**Computed Young's modulus and volume per atom of crystals of three elements**

For each of 12 crystals of three elements, the Young's modulus and volume per atom were calculated with PET-MAD-S 1.6 in UPET and entered in the table below.

| crystal | Young's modulus (GPa) | volume per atom (Å³) |
|---|---|---|
| Ti2Al3C4 (P6_3/mmc) | 340.39 | 10.78 |
| ScInN2 (I4_1/amd) | 296.81 | 11.94 |
| Hf3TaC4 (P4/mmm) | 405.34 | 12.09 |
| ZnAgPt2 (P4/mmm) | 152.07 | 15.21 |
| YScF6 (Fm-3m) | 91.80 | 18.38 |
| In3Cd2Ag3 (P-6m2) | 42.59 | 20.78 |
| NaCuBr2 (P4/mmm) | 37.11 | 22.10 |
| La5SbN4 (C2/m) | 99.91 | 22.20 |
| Na3VSe4 (I-43m) | 18.46 | 24.59 |
| Cu3I2Br (Cm) | 38.11 | 25.67 |
| Ga3Bi2P (Imm2) | 75.41 | 27.63 |
| Pb5Te4Se (C2/m) | 52.05 | 34.01 |

On the whole, the volume per atom is smaller where the Young's modulus is higher. A departure from this is found for Ga3Bi2P and NaCuBr2. Although the Young's modulus of Ga3Bi2P is higher (75.41 GPa versus 37.11 GPa), its volume per atom is larger (27.63 Å³ versus 22.10 Å³). The same holds for Pb5Te4Se relative to Na3VSe4. Its Young's modulus is higher (52.05 GPa against 18.46 GPa), while its volume per atom is larger (34.01 Å³ against 24.59 Å³). Hf3TaC4 shows the highest Young's modulus in the table (405.34 GPa), Na3VSe4 the lowest (18.46 GPa).